In the following table, 8 crystals that contain aluminium are compared by their static permittivity, effective electron mass and refractive index. These values come from calculations with LDA in Quantum ESPRESSO.

| crystal | static relative permittivity | electron mass (mₑ) | long-wavelength refractive index |
|---|---|---|---|
| Al2CdTe4 (I-4) | 11.01 | 0.29 | 2.96 |
| Al4AsP3 (P3m1) | 10.86 | 0.33 | 2.95 |
| AlP (zinc blende) | 10.50 | 0.31 | 2.89 |
| Sc2Al3GaN6 (P3m1) | 31.72 | 0.48 | 2.74 |
| Al2CS (P3m1) | 11.46 | 0.37 | 2.69 |
| GaAlN2 (P-4m2) | 9.09 | 0.28 | 2.25 |
| AlBN2 (P-4m2) | 9.92 | 0.43 | 2.19 |
| LaAlO3 (R-3c) | 25.26 | 0.70 | 2.18 |

The effective electron mass ranges from 0.28 mₑ for GaAlN2 up to 0.70 mₑ for LaAlO3. On the whole, the static permittivity tends to be higher where the effective electron mass is larger. An exception is AlBN2: its effective electron mass is larger than that of Al2CdTe4 (0.43 mₑ against 0.29 mₑ), yet its static permittivity is lower (9.92 against 11.01).